**Films with (010) faces compared by electron affinity and ionisation energy**

Each row is one of 8 films with (010) faces, with its calculated electron affinity and ionisation energy. The method was PBE+D3, and the program was CP2K 2026.2. All crystal structures had been relaxed with PBEsol before these calculations.

```
crystal           crystal structure             film  electron affinity (eV)  ionisation energy (eV)
Hg6Te5Se(010)                    Cm           20.5 Å                    4.69                     4.7
SiGe2Sn(010)                   Fmm2  4.9 Å, H-capped                    3.66                     5.1
Si2As2O(010)                 Cmc2_1           12.6 Å                    4.57                     5.1
Zn2Cd2TeSe3(010)                 Cm           10.5 Å                    3.97                     5.5
InAlN2(010)                  Pna2_1           16.6 Å                    4.19                     5.6
GaAlN2(010)                      Cm            7.9 Å                    3.45                     5.7
Li2Ga2Se3S(010)                  Cm            5.9 Å                    4.26                     5.8
SiGeO4(010)                    Cmmm            6.1 Å                    5.41                     7.9
```

The electron affinity does not follow the ionisation energy in any clear way. The ionisation energy of GaAlN2(010) is 5.7 eV, that of Li2Ga2Se3S(010) is 5.8 eV, nearly the same. The electron affinity is 3.45 eV for GaAlN2(010) but 4.26 eV for Li2Ga2Se3S(010). The ionisation energy ranges from 4.7 eV for Hg6Te5Se(010) to 7.9 eV for SiGeO4(010).